Computed formation energy and mean nearest-neighbour distance for a set of crystals that contain indium

For 12 crystals that contain indium, the formation energy and mean nearest-neighbour distance were calculated with PET-MAD-S 1.6 using UPET, and the results are collected in the table below.

| crystal | structure | formation energy (eV/atom) | mean nearest-neighbour distance (Å) |
|---|---|---|---|
| AlGa3In4PN7 | Pm | -0.42 | 2.02 |
| AlInB6As4P4 | P1 | -0.08 | 2.07 |
| AlIn3N4 | Pm-3m | -0.15 | 2.27 |
| AlIn3As3N | P3m1 | -0.30 | 2.36 |
| In2B | Pnnm | 0.55 | 2.46 |
| AlGa3In2As6 | P3m1 | -0.42 | 2.49 |
| AlIn2As3 | Cmc2_1 | -0.44 | 2.54 |
| In2CuAgTe4 | I-4 | -0.37 | 2.67 |
| AlIn3Sb4 | Amm2 | -0.23 | 2.75 |
| AlIn3As4 | Pmmm | 0.07 | 2.83 |
| InTlSb4 | P6/mmm | 0.12 | 3.10 |
| InTl2Cl3 | Cmmm | -1.11 | 3.30 |

There is no obvious connection between the mean nearest-neighbour distance and the formation energy of these crystals.